Table of outward shift of the neighbours, maximum shift of a host atom and defect formation energy for hafnium vacancies

The table below contains 9 hafnium vacancies, together with their outward shift of the neighbours, maximum shift of a host atom and defect formation energy as calculated in SevenNet 0.13.0 with SevenNet-0.

| crystal | crystal structure | defect | mean outward shift of neighbours (Å) | max. shift of a host atom (Å) | defect formation energy (eV) |
|---|---|---|---|---|---|
| ZrHfO4 | Pmmn | Hf vacancy, cell of 47 atoms | 0.29 | 0.37 | 15.87 |
| HfO2 | Pbca | Hf vacancy, cell of 23 atoms | 0.28 | 0.82 | 4.75 |
| Ba2Hf7O16 | R-3 | Hf vacancy (6-fold site), cell of 24 atoms | 0.20 | 0.21 | 17.26 |
| HfTi3O8 | P-4m2 | Hf vacancy, cell of 47 atoms | 0.14 | 0.32 | 15.44 |
| HfTeS | – | Hf vacancy, sheet, cell of 35 atoms | 0.11 | 0.14 | 3.45 |
| ZrHfSnSe6 | – | Hf vacancy, sheet, cell of 35 atoms | 0.10 | 0.17 | 5.82 |
| Hf5CN4 | I4/m | Hf vacancy (next to 2 C and 4 N), cell of 29 atoms | 0.09 | 0.15 | 3.00 |
| Hf3N2 | R-3m | Hf vacancy (3-fold site), cell of 34 atoms | 0.09 | 0.09 | −0.21 |
| Hf3Al4C6 | R-3m | Hf vacancy (site 2 of 2), cell of 51 atoms | 0.09 | 0.09 | 7.88 |

For the 4 crystals that contain oxygen, the maximum shift of a host atom averages 0.43 Å. The other crystals average 0.13 Å. As a general tendency, the outward shift of the neighbours is larger where the maximum shift of a host atom is larger. One exception concerns the Hf vacancy in HfO2 and the Hf vacancy in ZrHfO4. The maximum shift of a host atom is larger for the Hf vacancy in HfO2 (0.82 Å) than for the Hf vacancy in ZrHfO4 (0.37 Å), while the outward shift of the neighbours of the Hf vacancy in HfO2, at 0.28 Å, is smaller than that of the Hf vacancy in ZrHfO4, at 0.29 Å.

Only neutral defects are treated here, and the energies assume that atoms are exchanged with the pure elements.